We calculated the volume per atom, elastic constant C11 and shear modulus of 10 crystals with the Heusler structure that contain silver with LDA, using GPAW 26.7.0, and the results are collected in the following table.

<table>
<tr><th>crystal</th><th>volume per atom (Å³)</th><th>C11 (GPa)</th><th>shear modulus (GPa)</th></tr>
<tr><td>Ni2AgSn</td><td>13.61</td><td>187.31</td><td>36.8</td></tr>
<tr><td>Li2AgAu</td><td>14.05</td><td>73.18</td><td>16.8</td></tr>
<tr><td>Li2AlAg</td><td>14.18</td><td>61.74</td><td>23.9</td></tr>
<tr><td>Zn2AgAu</td><td>14.69</td><td>156.11</td><td>28.7</td></tr>
<tr><td>MgZnAg2</td><td>15.52</td><td>115.88</td><td>29.9</td></tr>
<tr><td>ScGaAg2</td><td>16.50</td><td>124.48</td><td>22.9</td></tr>
<tr><td>ZrZnAg2</td><td>16.61</td><td>149.13</td><td>27.0</td></tr>
<tr><td>Cd2AgAu</td><td>17.46</td><td>126.75</td><td>19.2</td></tr>
<tr><td>HfInAg2</td><td>17.94</td><td>146.80</td><td>30.6</td></tr>
<tr><td>YAg2Sn</td><td>19.88</td><td>104.45</td><td>20.5</td></tr>
</table>

The volume per atom and the shear modulus appear to be unrelated in this table. The volume per atom ranges from 13.61 Å³ for Ni2AgSn to 19.88 Å³ for YAg2Sn.